**Surface energy and mean nearest-neighbour distance of films that contain titanium**

This table holds calculated surface energy and mean nearest-neighbour distance for 14 films that contain titanium. The method is PBEsol, the program VASP.

```json
[
  {"crystal": "TiSiO4(110)", "crystal structure": "Imm2", "film": "9.7 Å", "surface energy (J/m²)": 1.3, "mean nearest-neighbour distance (Å)": 1.6529},
  {"crystal": "KTi2AlO6(110)", "crystal structure": "Amm2", "film": "4.3 Å", "surface energy (J/m²)": 0.6, "mean nearest-neighbour distance (Å)": 1.8361},
  {"crystal": "TiO2(100)", "crystal structure": "rutile", "film": "9.2 Å", "surface energy (J/m²)": 0.8, "mean nearest-neighbour distance (Å)": 1.8473},
  {"crystal": "TiWO4(100)", "crystal structure": "I-4m2", "film": "5.9 Å", "surface energy (J/m²)": 1.5, "mean nearest-neighbour distance (Å)": 1.8680},
  {"crystal": "Ti2O3(100)", "crystal structure": "Pnma", "film": "7.8 Å", "surface energy (J/m²)": 1.1, "mean nearest-neighbour distance (Å)": 1.9807},
  {"crystal": "TiVCN(110)", "crystal structure": "P4/mmm", "film": "4.1 Å", "surface energy (J/m²)": 1.7, "mean nearest-neighbour distance (Å)": 1.9938},
  {"crystal": "Ti3CN2(010)", "crystal structure": "Cmmm", "film": "12.7 Å", "surface energy (J/m²)": 1.7, "mean nearest-neighbour distance (Å)": 2.0689},
  {"crystal": "TiWN2(11-20)", "crystal structure": "P-6m2", "film": "8.5 Å", "surface energy (J/m²)": 3.1, "mean nearest-neighbour distance (Å)": 2.0717},
  {"crystal": "TiNiGe2(100)", "crystal structure": "Pmn2_1", "film": "3.9 Å", "surface energy (J/m²)": 1.3, "mean nearest-neighbour distance (Å)": 2.4351},
  {"crystal": "TiSiGe(001)", "crystal structure": "P2/c", "film": "8.4 Å", "surface energy (J/m²)": 2.1, "mean nearest-neighbour distance (Å)": 2.5184},
  {"crystal": "TiTaMo2(010)", "crystal structure": "Imm2", "film": "4.4 Å", "surface energy (J/m²)": 2.7, "mean nearest-neighbour distance (Å)": 2.5666},
  {"crystal": "TiZn(110)", "crystal structure": "CsCl type", "film": "13.1 Å", "surface energy (J/m²)": 2.1, "mean nearest-neighbour distance (Å)": 2.6807},
  {"crystal": "Ti2AlGa(110)", "crystal structure": "Pmmm", "film": "9.2 Å", "surface energy (J/m²)": 1.8, "mean nearest-neighbour distance (Å)": 2.7423},
  {"crystal": "Ti3In(0001)", "crystal structure": "P6_3/mmc", "film": "9.5 Å", "surface energy (J/m²)": 1.9, "mean nearest-neighbour distance (Å)": 2.7756}
]
```

The mean nearest-neighbour distance ranges from 1.6529 Å for TiSiO4(110) to 2.7756 Å for Ti3In(0001). A higher surface energy tends to go with a larger mean nearest-neighbour distance. Exceptions exist. For TiWN2(11-20), the surface energy is 3.1 J/m² and the mean nearest-neighbour distance 2.0717 Å, for Ti2AlGa(110) they are 1.8 J/m² and 2.7423 Å, so the surface energy of TiWN2(11-20) is higher while its mean nearest-neighbour distance is smaller. Likewise, TiVCN(110) combines a higher surface energy than TiNiGe2(100) (1.7 J/m² against 1.3 J/m²) with a smaller mean nearest-neighbour distance (1.9938 Å against 2.4351 Å).